## Films that contain sulfur: calculated minimum direct gap and mean nearest-neighbour distance

Calculated values only: minimum direct gap and mean nearest-neighbour distance of 11 films that contain sulfur, obtained with the unnamed code at the r2SCAN+D3(BJ) level.

```
crystal,crystal structure,film,minimum direct gap (eV),mean nearest-neighbour distance (Å)
Mg2SnS3(10-10),P-3m1,9.8 Å,1.274,2.4786
Zn2SeS(11-20),P3m1,7.8 Å,2.975,2.3054
CdSO4(100),Pmn2_1,9.8 Å,4.042,1.6010
La4S3N2(100),Pnnm,6.8 Å,2.268,2.5149
ZnCd2Se2S(100),I-4m2,10.5 Å,1.839,2.4657
Si5S2O8(10-10),–,"7 Å, S at the surface",1.823,1.6765
ZrSO(100),P4/nmm,19.9 Å,1.439,2.3317
KYS2(11-20),R-3m,4.1 Å,3.559,2.7330
Ag2GeTeS2(010),Imm2,5.9 Å,0.712,2.3503
Sc4Se2SO3(100),C2,4.4 Å,2.148,2.1673
LaSO(110),Cmce,10.7 Å,2.299,2.2172
```

For these entries, minimum direct gap and mean nearest-neighbour distance appear unrelated. The minimum direct gap hardly separates ZnCd2Se2S(100) (1.839 eV) from Si5S2O8(10-10) (1.823 eV), yet the mean nearest-neighbour distance does: 2.4657 Å against 1.6765 Å. At 4.042 eV, the minimum direct gap of CdSO4(100) is the largest in the set, while Ag2GeTeS2(010) sits at the bottom with 0.712 eV.